For 11 crystals that contain bismuth we tabulate the mean nearest-neighbour distance and density. These are computed results, obtained with r2SCAN+D3(BJ) using GPAW 26.7.0. The column of mean atomic masses needs no calculation, since it comes straight from the formula.

| crystal | mean nearest-neighbour distance (Å) | mean atomic mass (u) | density (g/cm³) |
|---|---|---|---|
| BiI (C2/m) | 3.08 | 168 | 6.821 |
| KMgBiH6 (P3m1) | 1.91 | 31 | 3.365 |
| BiI (CsCl type) | 3.47 | 168 | 8.642 |
| BiF5 (P6_3/mmc) | 1.96 | 51 | 4.858 |
| Bi2O3 (Fd-3m) | 2.10 | 93 | 8.814 |
| Bi2TeS2 (R-3m) | 2.84 | 122 | 7.051 |
| AlInBiAs (R3m) | 2.57 | 106 | 5.951 |
| SiBiTe3 (P-31m) | 2.61 | 124 | 6.147 |
| Tl2Pt4Bi3I3 (Cm) | 2.76 | 183 | 10.641 |
| Li3Bi (Fm-3m) | 2.87 | 57 | 5.228 |
| CaMg2Bi2 (P-3m1) | 2.98 | 101 | 5.702 |

The density ranges from 3.365 g/cm³ for KMgBiH6 up to 10.641 g/cm³ for Tl2Pt4Bi3I3. The mean atomic mass and the density tend to rise together: a higher mean atomic mass mostly goes with a higher density. One case running against this is SiBiTe3, whose mean atomic mass (124 u) exceeds that of Bi2O3 (93 u) while its density (6.147 g/cm³) is lower than that of Bi2O3 (8.814 g/cm³). The larger volume per atom of SiBiTe3 accounts for its lower density compared with Bi2O3, despite its heavier atoms. Density equals mean atomic mass over volume per atom, and the volumes are 33.5 Å³ and 17.6 Å³ respectively. Of the crystals in the table, 3 contain iodine. Their density averages 8.701 g/cm³, against 5.889 g/cm³ for the others. Bear in mind that such calculations say nothing about whether each of these crystals can be made. Some are known only on paper.